Mean nearest-neighbour distance and lattice parameter b of crystals of space group P2_1/m

We calculated mean nearest-neighbour distance and lattice parameter b for 6 crystals of space group P2_1/m. All values come from PBE+D3(BJ) calculations carried out in the unnamed code.

```
crystal,mean nearest-neighbour distance (Å),b (Å)
WMoTe4,2.7379,3.4821
ZrSe3,2.5635,3.7196
TiS3,2.2529,3.3766
BiSbS3,2.6659,3.9436
BiSbSe3,2.8205,4.0831
BiSbTe3,3.0343,4.3272
```

On the whole, lattice parameter b and mean nearest-neighbour distance rise together in this table: where the lattice parameter b is larger, the mean nearest-neighbour distance is mostly larger too. The comparison of ZrSe3 with WMoTe4 runs against the tendency: the lattice parameter b of ZrSe3 is larger (3.7196 Å against 3.4821 Å), whereas its mean nearest-neighbour distance is smaller (2.5635 Å against 2.7379 Å).